### A table of defect formation energy and maximum shift of a host atom for point defects in crystals that contain tellurium

The table below lists the defect formation energy and maximum shift of a host atom of 8 point defects in crystals that contain tellurium, all calculated with PBE+D3(BJ) in VASP.

```
crystal,crystal structure,defect,defect formation energy (eV),max. shift of a host atom (Å)
Zr2Te3Se,P3m1,"Se interstitial, cell of 25 atoms",0.6,1.23
Ga2In2TeSeS2,P31m,"Te-on-In antisite (next to 1 In, 2 Se and 1 Te), cell of 24 atoms",2.0,1.10
ZrPtTeSe3,P3m1,"Pt vacancy, cell of 23 atoms",2.7,0.75
Sn2TeS3,P3m1,"S vacancy (site 1 of 3), cell of 23 atoms",1.8,0.64
ScSb3Te2Se4,R3m,"Sc interstitial, cell of 31 atoms",-0.8,0.45
WMoTe2S2,P3m1,"Mo vacancy (next to 6 S), cell of 35 atoms",5.9,0.38
Te,P3_121,"Te vacancy, cell of 26 atoms",1.1,0.23
Sn2TeSe2S,P3m1,"Te vacancy, cell of 23 atoms",0.6,0.14
```

Knowing the defect formation energy of a crystal in this set tells you little about its maximum shift of a host atom. The table spans maximum shift of a host atom values from 0.14 Å for the Te vacancy in Sn2TeSe2S up to 1.23 Å for the Se interstitial in Zr2Te3Se.

These are neutral defects, and each energy assumes atoms are exchanged with the pure elements.